For 8 crystals of four elements, the density, formation energy and mean nearest-neighbour distance were calculated with AM05 using Quantum ESPRESSO and are given below. Only the chemical formula is needed for the mean atomic mass, so it is not a result of the calculations.

<table>
<tr><th>crystal</th><th>structure</th><th>density (g/cm³)</th><th>formation energy (eV/atom)</th><th>mean nearest-neighbour distance (Å)</th><th>mean atomic mass (u)</th></tr>
<tr><td>BaSrTi2O6</td><td>Fm-3m</td><td>5.633</td><td>-3.114</td><td>2.136</td><td>42</td></tr>
<tr><td>Na2TaNbO6</td><td>P4/mmm</td><td>5.585</td><td>-2.517</td><td>2.140</td><td>42</td></tr>
<tr><td>Zr2HfCN2</td><td>P3m1</td><td>9.271</td><td>-1.578</td><td>2.274</td><td>67</td></tr>
<tr><td>ZrHf2C2N</td><td>P3m1</td><td>11.103</td><td>-1.310</td><td>2.278</td><td>81</td></tr>
<tr><td>TaMoCS</td><td>P3m1</td><td>10.656</td><td>-0.433</td><td>2.283</td><td>80</td></tr>
<tr><td>ZnPbSeS</td><td>P4/mmm</td><td>7.087</td><td>-0.303</td><td>2.794</td><td>96</td></tr>
<tr><td>HgPbSeS</td><td>P4/mmm</td><td>8.803</td><td>-0.255</td><td>2.875</td><td>130</td></tr>
<tr><td>CdPbSeS</td><td>P4/mmm</td><td>7.371</td><td>-0.432</td><td>2.877</td><td>108</td></tr>
</table>

Of the crystals listed, HgPbSeS has the highest formation energy (-0.255 eV/atom) and BaSrTi2O6 the lowest (-3.114 eV/atom). The formation energy and the mean atomic mass tend to rise together: a higher formation energy usually comes with a higher mean atomic mass. TaMoCS does not follow this tendency: its formation energy is higher than that of ZrHf2C2N (-0.433 eV/atom compared with -1.310 eV/atom), yet its mean atomic mass is lower (80 u compared with 81 u). Crystals that contain sulfur, 4 in this table, reach a mean formation energy of -0.356 eV/atom. The remaining crystals have a mean of -2.130 eV/atom. The formation energy neither rises nor falls consistently down the group in the series ZnPbSeS -0.303 eV/atom, CdPbSeS -0.432 eV/atom, HgPbSeS -0.255 eV/atom.